Calculated lattice parameter c, volume per atom and density of states near the Fermi level of crystals of space group C2

In the table below are the lattice parameter c, volume per atom and density of states near the Fermi level of 11 crystals of space group C2. These values were not taken from elsewhere but calculated by us with PBEsol in GPAW 26.7.0. We list the mean atomic mass only for reference, since it follows from the chemical formula and not from the calculations.

| crystal | c (Å) | volume per atom (Å³) | DOS within 0.2 eV of the Fermi level (states/eV per atom) | mean atomic mass (u) |
|---|---|---|---|---|
| Zr2SiGe3 | 5.22 | 17.233 | 0.325 | 71.40 |
| Zr2Si3Ge | 5.16 | 16.540 | 0.329 | 56.56 |
| Ti2GaSeS2 | 4.65 | 16.248 | 0.645 | 51.42 |
| TaCrP8 | 5.81 | 15.816 | 0.256 | 48.07 |
| Ta2SiGe3 | 5.04 | 15.567 | 0.378 | 101.31 |
| ZrTiSi3Ge | 5.05 | 15.475 | 0.353 | 49.33 |
| TaAl2W3Mo2 | 4.99 | 15.397 | 0.303 | 122.29 |
| VCrP8 | 5.70 | 14.966 | 0.304 | 35.07 |
| Ta2Si3Ge | 4.97 | 14.821 | 0.332 | 86.46 |
| TaVSi2Ge2 | 4.93 | 14.411 | 0.482 | 72.22 |
| CuPt | 4.60 | 13.446 | 0.687 | 129.31 |

- Of all the entries, CuPt shows the highest density of states near the Fermi level, namely 0.687 states/eV per atom, and TaCrP8 the lowest, namely 0.256 states/eV per atom.
- There is a general tendency for the density of states near the Fermi level to be lower where the lattice parameter c is larger, even if not every crystal follows it.
- The comparison between Zr2Si3Ge and TaAl2W3Mo2 runs the other way. Although the lattice parameter c of Zr2Si3Ge is larger, at 5.16 Å against 4.99 Å, its density of states near the Fermi level is higher, at 0.329 states/eV per atom against 0.303 states/eV per atom.